The table lists Young's modulus and Poisson's ratio for 14 crystals that contain silicon, calculated with PBEsol in GPAW 26.7.0.

```
crystal       structure  Young's modulus (GPa)  Poisson's ratio
Si2P2S           Cmc2_1                     87            0.148
VWSi2Ge2         P4/mmm                    363            0.180
Mg4SiGe          P4/nmm                    103            0.187
Si2Ge             I-4m2                    142            0.225
Si2Ge          I4_1/amd                    143            0.231
FeSi              P2_13                    365            0.245
CaMgSi2O6           R-3                    193            0.256
Si2GeO6              Cm                    317            0.261
Si3Sn5            P-43m                     79            0.261
Nb4Co4SiGe3       P-43m                    276            0.272
TiSi3C4            P3m1                    249            0.302
CdCu2SiSe2S2       Fmm2                     73            0.341
ZnSiO3             R-3c                    114            0.350
SiGeO4            F-43m                    107            0.368
```

SiGeO4 has the highest Poisson's ratio in the table (0.368), Si2P2S the lowest (0.148). For these crystals, Young's modulus and Poisson's ratio are not related in any evident way.

Synthesizability is not addressed here. Some of the crystals are known only on paper.